For 15 point defects in crystals that contain germanium, the substitution energy and change in volume per atom were calculated with PBEsol in VASP and are given in the table.

| crystal | crystal structure | defect | substitution energy (eV) | change in volume (%) |
|---|---|---|---|---|
| Si2GeN4 | Cc | In-doped, cell of 28 atoms | 2.704 | 3.335 |
| Si2Ge3Sn | P3m1 | Bi-doped, cell of 24 atoms | 0.914 | 3.149 |
| ZnGeCS | I2_12_12_1 | I-doped, cell of 32 atoms | 2.157 | 2.990 |
| PdPtGe | Amm2 | Pb-doped, cell of 27 atoms | 2.058 | 2.753 |
| SnGeSiC | R3m | In-doped, cell of 28 atoms | 1.618 | 1.934 |
| Si4GeSnN8 | Pm | Al-doped, cell of 28 atoms | 1.610 | 1.868 |
| Si14GeSn | P-42m | Sb-doped, cell of 32 atoms | 0.769 | 1.425 |
| Ti4AlGeC2 | P-6m2 | Sb-doped, cell of 32 atoms | 0.486 | 1.364 |
| Si5GeN8 | I-4 | C-doped, cell of 28 atoms | 3.235 | 1.153 |
| Si5Ge2 | R3m | As-doped, cell of 42 atoms | 0.566 | 0.276 |
| Si9Ge | R3m | As-doped, cell of 40 atoms | 0.335 | 0.006 |
| Si2GeSn | P-4m2 | P-doped, cell of 32 atoms | 0.541 | -0.641 |
| ZnCu2GeS4 | I-42m | Si-doped, cell of 40 atoms | -0.824 | -0.698 |
| Si3GeSn2 | Imm2 | Co-doped, cell of 30 atoms | 1.409 | -1.252 |
| CaHgGeSb2 | P-6m2 | Sc-doped, cell of 30 atoms | 0.031 | -2.030 |

The tendency is clear but not strict: a larger change in volume per atom usually means a higher substitution energy. Bi-doped Si2Ge3Sn and C-doped Si5GeN8 do not fit. The change in volume per atom is larger for Bi-doped Si2Ge3Sn (3.149 % against 1.153 %), while the substitution energy of Bi-doped Si2Ge3Sn is lower (0.914 eV against 3.235 eV). Sb-doped Ti4AlGeC2 has a larger change in volume per atom than Co-doped Si3GeSn2 (1.364 % against -1.252 %), yet a lower substitution energy (0.486 eV against 1.409 eV). This pair is a further exception. Of all entries, In-doped Si2GeN4 has the largest change in volume per atom, at 3.335 %, and Sc-doped CaHgGeSb2 the smallest, at -2.030 %.

Defect energies: neutral defects, with atoms exchanged with the pure elements.